The table lists the change in volume per atom and maximum gap near the Fermi level of 10 point defects in crystals that contain oxygen, as calculated with PBEsol in the unnamed code.

```
crystal  crystal structure                                                            defect  change in volume (%)  max. gap near the Fermi level (eV)
ZnO               P4_2/mnm  P-doped, +3% biaxial strain in the (001) plane, cell of 32 atoms                   2.2                                 0.2
NiO                   R-3m                                        Re-doped, cell of 28 atoms                   3.0                                 0.4
GeO2                P3_121                                        Ni-doped, cell of 27 atoms                   0.2                                 1.2
MgZnO2                 R3m                                                          14.3% Al                   0.0                                 1.5
TiSi3O8               P2/m                                        Yb-doped, cell of 48 atoms                   2.3                                 1.7
BiVO4               I4_1/a                                        Nb-doped, cell of 24 atoms                   1.7                                 2.1
SrTiO3              I4/mcm                                         Y-doped, cell of 40 atoms                  −0.8                                 2.3
YVO4                I4_1/a                                         W-doped, cell of 24 atoms                   1.1                                 2.8
TiSi2O6                 C2                                        Er-doped, cell of 36 atoms                   3.0                                 3.4
SiO2                  Ibam                                        Se-doped, cell of 54 atoms                   3.7                                 4.2
```

No clear relation between the change in volume per atom and the maximum gap near the Fermi level is seen in this table. The smallest maximum gap near the Fermi level was calculated for P-doped ZnO and the largest for Se-doped SiO2, with values of 0.2 eV and 4.2 eV respectively.